Table of densities of states near the Fermi level: crystals of space group Pm that contain silicon

I computed the densities of states near the Fermi level for 16 crystals of space group Pm that contain silicon with PBE, using FLEUR, and collect the results in the following table. I took the crystal structures from earlier relaxations with PBEsol. I did not calculate the mean atomic mass. It is fixed by the chemical formula alone.

```
crystal	DOS within 0.2 eV of the Fermi level (states/eV per atom)	mean atomic mass (u)
PtIrSiGe	0.153	122.0
ZrPt3Si3Ge	0.443	104.2
VNi2Pt3SiGe2	0.602	103.0
ZrTa2IrSi4	0.486	94.7
Ta3NiSi4	0.435	89.2
Pd2PtIrSi4	0.226	89.1
Hf3NiSi4	0.454	88.3
Ti2W2Si3Ge	0.445	77.5
Pd4Si3Ge	0.238	72.8
HfTi2TaSi4	0.450	70.9
ZrNi2PtSi4	0.382	64.5
Ni2Pd2Si3Ge	0.299	60.9
Zr3NiSi4	0.533	55.6
HfTi3Si4	0.287	54.3
Ti3NbSi4	0.480	43.6
Ti3NiSi4	0.485	39.3
```

In this table VNi2Pt3SiGe2 has the highest density of states near the Fermi level, 0.602 states/eV per atom, and PtIrSiGe the lowest, 0.153 states/eV per atom. In this table I find no clear relation between the mean atomic mass and the density of states near the Fermi level. In the series Ti3NiSi4 0.485 states/eV per atom, Zr3NiSi4 0.533 states/eV per atom, Hf3NiSi4 0.454 states/eV per atom, one element moves down its group, but the density of states near the Fermi level does not change in one direction.